# Minimum direct gap, ionisation energy and electron affinity in a set of films that contain magnesium

Here we have calculated the minimum direct gap, ionisation energy and electron affinity for 7 films that contain magnesium, using TASK as the method and VASP as the program, and collected the results in a table. It is important to know that the atomic positions and cell shapes came from an earlier relaxation with HSE06.

```
crystal	crystal structure	film	minimum direct gap (eV)	ionisation energy (eV)	electron affinity (eV)
Mg2CdSe3(010)	Cc	12.7 Å	3.8	6.54	2.75
BaMg2As2(11-20)	P-3m1	13.4 Å	2.6	4.05	1.61
MgGeO3(10-11)	R-3	4.1 Å	5.1	5.31	0.51
MgS(11-20)	wurtzite	10.1 Å	5.8	6.81	0.98
SrMg2As2(11-20)	P-3m1	17.6 Å	2.8	4.32	1.68
MgZn2P2(11-20)	P-3m1	9.8 Å	2.0	4.66	2.94
MgSnPbSe3(11-20)	P3m1	4.1 Å	3.3	5.24	2.12
```

- If we sort the table by ionisation energy, MgS(11-20) comes out on top with 6.81 eV, and BaMg2As2(11-20) sits at the bottom with 4.05 eV.
- As a rule of thumb for this table, a larger minimum direct gap mostly comes with a higher ionisation energy, even if not every pair of crystals follows it.
- Not every pair follows the trend, however. BaMg2As2(11-20) has a larger minimum direct gap than MgZn2P2(11-20), with 2.6 eV compared with 2.0 eV, but its ionisation energy of 4.05 eV is lower than the 4.66 eV of MgZn2P2(11-20).